### Fermi velocity and degree of spin polarisation near the Fermi level of crystals that contain chromium

Below are Fermi velocity and degree of spin polarisation near the Fermi level of 7 crystals that contain chromium. All values were calculated with WC in FLEUR. Structures had been relaxed with PBE before these calculations.

```
crystal,mean Fermi velocity (×10⁵ m/s),degree of spin polarisation (%)
CrPb (NiAs type),4.156,13.87
CrSe (wurtzite),2.853,100.00
MnCrTe2 (P4/mmm),5.677,24.85
CrAs (NiAs type),4.199,28.47
MnCrS2 (P4/mmm),5.399,28.75
Cr2GaCo (Heusler),1.860,50.95
CrSe (NiAs type),3.460,36.55
```

A lower degree of spin polarisation near the Fermi level is mostly found in crystals whose Fermi velocity is higher. An exception: MnCrS2 has a higher Fermi velocity than CrPb (5.399 ×10⁵ m/s against 4.156 ×10⁵ m/s), while its degree of spin polarisation near the Fermi level is higher (28.75 % against 13.87 %). MnCrTe2 has the highest Fermi velocity in the table, 5.677 ×10⁵ m/s, and Cr2GaCo the lowest, 1.860 ×10⁵ m/s.